### Density of states near the Fermi level and defect formation energy, computed for point defects in crystals that contain nickel

Listed here are 17 point defects in crystals that contain nickel with their density of states near the Fermi level and defect formation energy. The values come from calculations with PBEsol, run in VASP 6.6.1.

| crystal | crystal structure | defect | DOS within 0.4 eV of the Fermi level (states/eV per atom) | defect formation energy (eV) |
|---|---|---|---|---|
| Ti6Ga16Ni7 | Fm-3m | Ni interstitial, cell of 30 atoms | 0.46 | -0.90 |
| LuAlNiRe | F-43m | Lu-on-Re antisite, cell of 32 atoms | 0.69 | -0.29 |
| MnCoNi6 | P4/mmm | Ni-on-Co antisite, cell of 32 atoms | 1.26 | -0.01 |
| CoNi2Si6 | Immm | Co interstitial, cell of 37 atoms | 0.20 | 0.03 |
| FeCo4Ni3 | P-4m2 | Fe-on-Ni antisite (next to 4 Co, 4 Fe and 4 Ni), cell of 32 atoms | 1.01 | 0.22 |
| Ni8Si3Ge | Pm | Ni vacancy (site 6 of 8), cell of 23 atoms | 0.45 | 0.96 |
| NiRuSi | Pm | Ni vacancy (site 3 of 4), cell of 23 atoms | 0.70 | 1.47 |
| TaCo3Ni3Mo | Amm2 | Ta-on-Co antisite (site 1 of 2), cell of 32 atoms | 0.82 | 1.47 |
| CoNiCu | I4mm | Ni vacancy, cell of 26 atoms | 1.06 | 1.79 |
| Ti2Ni | antifluorite | Ni vacancy, cell of 23 atoms | 1.63 | 1.88 |
| Co2NiS4 | spinel | S-on-Co antisite, cell of 28 atoms | 0.46 | 2.44 |
| NiMoSi | half-Heusler | Si vacancy, cell of 23 atoms | 1.21 | 2.64 |
| LuNi2Si2 | I4/mmm | Lu-on-Ni antisite, −1% biaxial strain in the (001) plane, cell of 25 atoms | 0.47 | 2.79 |
| LaMgNi4 | F-43m | La vacancy, cell of 23 atoms | 0.97 | 2.80 |
| AlNi | CsCl type | Al-on-Ni antisite, cell of 32 atoms | 0.36 | 3.21 |
| Ni3S4 | Fd-3m | Ni-on-S antisite, cell of 28 atoms | 0.58 | 3.27 |
| Al6CoNi2Ru3 | P-3m1 | Al vacancy (next to 6 Al, 3 Co, 1 Ni and 4 Ru), cell of 35 atoms | 0.37 | 3.83 |

Of the crystals listed, the Al vacancy in Al6CoNi2Ru3 has the highest defect formation energy, 3.83 eV, and the Ni interstitial in Ti6Ga16Ni7 the lowest, -0.90 eV. Sorting the table by defect formation energy does not bring the densities of states near the Fermi level into any clear order.